# Crystals with the cubic perovskite structure and their computed shear modulus and lattice parameter a

The shear modulus and lattice parameter a shown in the table for 7 crystals with the cubic perovskite structure are not measured but computed, using PBEsol as implemented in ABINIT 10.8.3.

```
crystal  shear modulus (GPa)  a (Å)
KSnF3                   13.6   4.65
CsHgF3                  17.7   4.58
BaSnO3                  96.7   4.13
HfPbO3                  92.0   4.11
KMgF3                   45.7   4.00
BaLiF3                  47.7   3.96
YAlO3                  149.8   3.67
```

Of all the crystals in the table, YAlO3 has the highest shear modulus, at 149.8 GPa, whereas KSnF3 has the lowest shear modulus, at 13.6 GPa. If we order the crystals by shear modulus, we see that those with a higher shear modulus mostly have a smaller lattice parameter a, though not in every case. BaSnO3 and KMgF3 run against this tendency. BaSnO3 has the higher shear modulus (96.7 GPa against 45.7 GPa), while its lattice parameter a of 4.13 Å is larger than the 4.00 Å of KMgF3. A mean shear modulus of 112.8 GPa is found for the 3 crystals that contain oxygen, against 31.2 GPa for all the rest.